Substitution energy and distance to the site's neighbours of point defects in crystals that contain sulfur

Below are 13 point defects in crystals that contain sulfur with their substitution energy and distance to the site's neighbours. All values were calculated in UPET 0.3.1 at the PET-OMat-S level.

```
crystal     crystal structure                                                             defect  substitution energy (eV)  mean distance to neighbours (Å)
Mg2SeS                  P-4m2                                         Cl-doped, cell of 32 atoms                     0.109                            2.667
Sn3Se2S4                    –                                   P-doped, sheet, cell of 27 atoms                     1.700                            2.590
Zn4TeS3                 P-43m                                         Br-doped, cell of 32 atoms                    −0.022                            2.668
BeS               zinc blende                                         Ge-doped, cell of 54 atoms                     5.532                            2.287
NaCrS2                   R-3m  P-doped, −3% biaxial strain in the (0001) plane, cell of 28 atoms                     1.763                            2.362
Zn5SeS4                    Cm                                         Al-doped, cell of 30 atoms                     0.133                            2.304
Cd4Hg2Se5S               P3m1                                         Cl-doped, cell of 36 atoms                    −0.606                            2.964
TaS2                        –                                   P-doped, sheet, cell of 36 atoms                     1.905                            2.483
ZnHgS2                   P3m1                                         Cl-doped, cell of 36 atoms                    −0.668                            2.817
Re3SnTe4S4                R3m                                          P-doped, cell of 48 atoms                     0.809                            2.379
ZnCd2S3                  P3m1                                         In-doped, cell of 24 atoms                     0.632                            2.527
Na3AuS2                  R-3c                                         Ni-doped, cell of 24 atoms                     0.994                            2.114
Zn2HgS3                P6_3mc                                         In-doped, cell of 36 atoms                    −0.659                            2.496
```

Cl-doped Cd4Hg2Se5S has the largest distance to the site's neighbours, at 2.964 Å. Ni-doped Na3AuS2 has the smallest, at 2.114 Å. Where the substitution energy is higher, the distance to the site's neighbours tends to be smaller. Compare P-doped Sn3Se2S4 with Al-doped Zn5SeS4: P-doped Sn3Se2S4 has the higher substitution energy (1.700 eV against 0.133 eV) but the larger distance to the site's neighbours (2.590 Å against 2.304 Å).

Defects are neutral. Energies refer to atoms exchanged with the pure elements.